## Calculated band gaps of crystals that contain tin

Using VASP, revTPSS calculations were carried out for 13 crystals that contain tin. The table holds their calculated band gaps. The crystal structures had been relaxed with LDA before these calculations. The mean atomic masses were derived from the formulas alone.

| crystal | structure | mean atomic mass (u) | band gap (eV) |
|---|---|---|---|
| Ge9Sn | R3m | 77 | 0.000 |
| Pd3Sn | P-6m2 | 109 | 0.000 |
| CdCuSn2O4 | Pm | 60 | 0.000 |
| Ge2Sn3C | P3m1 | 86 | 0.000 |
| In2AgSn | Cmmm | 114 | 0.000 |
| GeSn6C5 | P3m1 | 70 | 0.000 |
| SiSn | R-3m | 73 | 0.426 |
| SiGeSn2N4 | Pmc2_1 | 49 | 0.467 |
| MgCdSn2O4 | Pm | 55 | 0.528 |
| TiSnPb2O6 | P4/mmm | 68 | 1.867 |
| Hf3SnO8 | Pmm2 | 65 | 3.019 |
| Ba2SnO4 | I4/mmm | 65 | 3.282 |
| SnSiO4 | C2 | 35 | 3.375 |

The band gap mostly fell as the mean atomic mass rose across the table. SiSn (mean atomic mass 73 u, band gap 0.426 eV) and CdCuSn2O4 (mean atomic mass 60 u, band gap 0.000 eV) did not fit: the crystal with the higher mean atomic mass had the larger band gap. Ba2SnO4 and SiGeSn2N4 formed a further exception. Ba2SnO4 had the higher mean atomic mass (65 u against 49 u), yet its band gap was larger (3.282 eV against 0.467 eV). The 6 crystals that contain oxygen had a mean band gap of 2.012 eV. The others had a mean of 0.128 eV.